**Mean nearest-neighbour distance, band gap and density of crystals that contain sodium**

The following 10 crystals that contain sodium were calculated with PBEsol in Quantum ESPRESSO 7.5, and the table reports their mean nearest-neighbour distance, band gap and density. The mean atomic mass column follows from the formula of each crystal and is included for reference.

| crystal | structure | mean atomic mass (u) | mean nearest-neighbour distance (Å) | band gap (eV) | density (g/cm³) |
|---|---|---|---|---|---|
| Na2LiF3 | Immm | 18.3 | 2.162 | 6.564 | 2.74 |
| KNa3F4 | Pm-3m | 23.0 | 2.437 | 5.533 | 2.64 |
| Na2MnO3 | C2/m | 24.8 | 2.032 | 1.286 | 3.99 |
| Na3GaF6 | Fm-3m | 25.3 | 2.113 | 5.444 | 3.15 |
| Na2S | P6_3/mmc | 26.0 | 2.825 | 1.690 | 2.15 |
| NaLiNb2S6 | R32 | 40.8 | 2.444 | 0.000 | 3.42 |
| NaZnHBr2 | Pmmm | 49.8 | 2.400 | 1.516 | 4.27 |
| Na3LiTe2 | Pn-3m | 55.2 | 3.073 | 2.177 | 3.08 |
| Na2Au | I4/mcm | 81.0 | 2.950 | 0.000 | 5.47 |
| Na3CrI6 | P-31c | 88.2 | 2.853 | 1.414 | 4.13 |

A higher mean atomic mass usually goes with a larger mean nearest-neighbour distance in this table. The trend does not hold for Na2MnO3 and Na2LiF3. Although the mean atomic mass of Na2MnO3 is higher (24.8 u compared with 18.3 u), its mean nearest-neighbour distance of 2.032 Å is smaller than the 2.162 Å of Na2LiF3. Likewise, Na3GaF6 has a higher mean atomic mass than KNa3F4 (25.3 u and 23.0 u, respectively), but a smaller mean nearest-neighbour distance (2.113 Å and 2.437 Å). The largest mean nearest-neighbour distance in the table belongs to Na3LiTe2 (3.073 Å), and the smallest to Na2MnO3 (2.032 Å).